A table of elastic constant C12, longitudinal speed of sound, elastic constant C11 and shear modulus for crystals of space group P-6m2 that contain tin

What the table holds is the elastic constant C12, longitudinal speed of sound, elastic constant C11 and shear modulus of 16 crystals of space group P-6m2 that contain tin, and every value comes from a MACE-MPA-0 calculation run in MACE.

```
crystal,C12 (GPa),longitudinal speed of sound (km/s),C11 (GPa),shear modulus (GPa)
AgAu2Sn3,64.46,2.838,77,12.5
Ag2AuSn,59.24,2.753,78,12.6
Au2SnBi,65.04,2.655,81,12.2
CdCu2Sn,68.52,3.367,81,15.3
Sc3Mn3Sn2,44.10,3.677,82,22.4
CuAu2Sn3,67.47,3.033,89,16.6
InAg6Sn,53.77,3.077,90,19.5
Cu3Ag3Sn2,62.08,3.430,97,22.4
InAu6Sn,101.06,2.660,128,9.4
InCu6Sn,84.32,4.138,141,34.4
Cu3Pd3Sn2,86.08,4.084,159,38.7
Mn3Fe3GeSn,79.48,4.288,168,48.9
Ta3Mn3Sn2,107.25,3.660,172,33.9
In3Pd8Sn,135.56,3.803,179,24.2
Ni3Cu3Sn2,93.57,4.609,186,49.6
Co4GeSn,196.28,5.037,274,40.2
```

If we look down the elastic constant C11 column, Co4GeSn has the highest elastic constant C11, 274 GPa, while AgAu2Sn3 has the lowest elastic constant C11, 77 GPa. Broadly, crystals with a higher shear modulus also have a higher elastic constant C11, though not every pair follows this. Take CdCu2Sn and InAu6Sn, though. The shear modulus of CdCu2Sn is higher, 15.3 GPa to 9.4 GPa, but its elastic constant C11, at 81 GPa, is lower than the 128 GPa of InAu6Sn. Next, Cu3Pd3Sn2 and In3Pd8Sn give us one more exception. Even though Cu3Pd3Sn2 has the higher shear modulus (38.7 GPa, compared with 24.2 GPa for In3Pd8Sn), the elastic constant C11 of Cu3Pd3Sn2 is lower, at 159 GPa against 179 GPa. On average, the 4 crystals that contain silver come to an elastic constant C11 of 86 GPa, while the remaining crystals average 145 GPa.